For 10 crystals of space group R-3m, the maximum atomic spin moment and Fermi velocity were calculated with PBEsol using FLEUR, and the results are gathered in the following table. The geometries were not relaxed anew here, but taken from an earlier relaxation with PBE. It should be kept in mind that the mean atomic mass is determined by the formula and is not an outcome of the calculations.

```
crystal,max. spin moment of an atom (μB),mean Fermi velocity (×10⁵ m/s),mean atomic mass (u)
AlCo,0.72,3.4,43.0
MnNi,0.00,2.7,56.8
FeCo2Ni,2.46,2.6,58.1
NiCu,0.00,3.3,61.1
HfCrC2,1.52,2.8,63.6
NiAg,0.35,3.1,83.3
TaVGe2,0.85,2.4,94.3
Co2PtRh,1.97,3.3,104.0
Eu2TeSe,6.80,1.4,127.6
LaSm,5.81,1.0,144.6
```

On the whole, crystals with a larger maximum atomic spin moment also tend to have a higher mean atomic mass, although the tendency is not without exceptions. FeCo2Ni runs against this tendency: its maximum atomic spin moment of 2.46 μB is larger than that of NiAg (0.35 μB), yet its mean atomic mass, 58.1 u, is lower than the 83.3 u found for NiAg. The comparison of AlCo with NiCu gives a further exception. Here the larger maximum atomic spin moment belongs to AlCo (0.72 μB, against 0.00 μB for NiCu), while the mean atomic mass of AlCo, at 43.0 u, is lower than the 61.1 u found for NiCu. For the 4 crystals that contain nickel, the maximum atomic spin moment averages 0.70 μB, whereas for the remaining crystals it averages 2.94 μB.